# Calculated shear modulus and Fermi velocity of crystals of two elements

Calculations with LDA in SIESTA give the shear modulus and Fermi velocity of the 16 crystals of two elements shown in the table.

\begin{tabular}{lrrr}
\hline
crystal & structure & shear modulus (GPa) & mean Fermi velocity (×10⁵ m/s) \\
\hline
BeAu & R-3m & 31.26 & 9.54 \\
NbS2 & R3m & 32.42 & 2.64 \\
ZnCo & CsCl type & 91.65 & 2.16 \\
TiP & rock salt & 92.88 & 5.38 \\
LiPb & CsCl type & 15.57 & 14.62 \\
NbMo & CsCl type & 91.57 & 8.89 \\
Ru3W & Pmmm & 177.07 & 4.27 \\
Ga2Au & antifluorite & 17.07 & 11.54 \\
HfRu & CsCl type & 108.12 & 6.94 \\
NbS & I4\_1md & 107.76 & 4.77 \\
WN & NiAs type & 127.48 & 4.58 \\
AuSn & CsCl type & 12.53 & 12.84 \\
ZrRu & CsCl type & 89.44 & 6.51 \\
Al2Au & antifluorite & 44.82 & 11.04 \\
HgTe & rock salt & 24.13 & 8.53 \\
In2Au & antifluorite & 23.15 & 11.79 \\
\hline
\end{tabular}

Of the crystals listed, Ru3W has the highest shear modulus (177.07 GPa) and AuSn the lowest shear modulus (12.53 GPa). In most cases the Fermi velocity is lower where the shear modulus is higher. The tendency does not hold for HfRu and NbS2: the shear modulus of HfRu is higher (108.12 GPa against 32.42 GPa), while its Fermi velocity is higher (6.94 ×10⁵ m/s against 2.64 ×10⁵ m/s). The shear modulus of ZnCo (91.65 GPa) is close to that of NbMo (91.57 GPa), while the Fermi velocity is 2.16 ×10⁵ m/s and 8.89 ×10⁵ m/s respectively. In the series Al2Au 44.82 GPa, Ga2Au 17.07 GPa, In2Au 23.15 GPa, where one element moves down a group of the periodic table, the shear modulus does not change in one direction throughout. The mean shear modulus is 124.88 GPa for the 3 crystals that contain ruthenium and 54.79 GPa for the remainder.